**Table of crystals of space group P3m1 with formation energy and volume per atom**

The table holds 12 crystals of space group P3m1. It lists their formation energy and volume per atom. VASP was used to compute these with optB86b-vdW.

| crystal | formation energy (eV/atom) | volume per atom (Å³) |
|---|---|---|
| Si2GeC | 0.17 | 14.82 |
| MgCd5Te3Se3 | -0.55 | 31.63 |
| Zr2Cu3Ag | 0.14 | 16.49 |
| NbSiC2 | -0.04 | 12.23 |
| BeCdSeS | -0.65 | 20.97 |
| GeSeS | -0.25 | 21.42 |
| Sn3TeSe5 | -0.32 | 27.16 |
| Al2PN | -0.79 | 15.11 |
| Ti3Mo3C2N4 | -0.93 | 10.04 |
| Ga3AlAs4 | -0.34 | 23.24 |
| WMoTe2S2 | -0.51 | 21.47 |
| AlGa3P4 | -0.46 | 20.53 |

In this table, the formation energy and the volume per atom show no clear relation. The formation energy ranges from -0.93 eV/atom to 0.17 eV/atom. The low end is Ti3Mo3C2N4. The high end is Si2GeC.